Below you will find volume per atom, elastic constant C44, density and elastic constant C33 of 12 crystals of space group P4/mmm. The numbers come from r2SCAN calculations run in the unnamed code.

| crystal | volume per atom (Å³) | C44 (GPa) | density (g/cm³) | C33 (GPa) |
|---|---|---|---|---|
| BaSrSbCl | 37.2 | 11 | 4.27 | 88.07 |
| MgHgS2 | 19.6 | 35 | 6.11 | 105.65 |
| BaSrPCl | 31.7 | 16 | 3.81 | 110.82 |
| Sn2SeS | 26.0 | 20 | 5.57 | 138.18 |
| TiAl | 16.1 | 124 | 3.87 | 185.43 |
| TiCu | 14.0 | 85 | 6.60 | 194.13 |
| Nb3Al5 | 16.3 | 107 | 5.28 | 214.26 |
| GaPb2SbO6 | 12.5 | 92 | 9.31 | 253.31 |
| FeNiPd2 | 13.3 | 108 | 10.24 | 256.65 |
| TaWSi2Ge2 | 14.7 | 191 | 10.66 | 433.84 |
| Ta3NbC4 | 11.1 | 184 | 12.74 | 752.10 |
| TaWC2 | 10.7 | 170 | 15.04 | 754.79 |

Sorting by volume per atom mostly sorts by elastic constant C33 in reverse: crystals with a larger volume per atom generally show a lower elastic constant C33. TaWSi2Ge2 and GaPb2SbO6 are a case where it does not hold. TaWSi2Ge2 has 14.7 Å³ for volume per atom and GaPb2SbO6 has 12.5 Å³, yet the elastic constant C33 of TaWSi2Ge2 is higher, at 433.84 GPa against 253.31 GPa.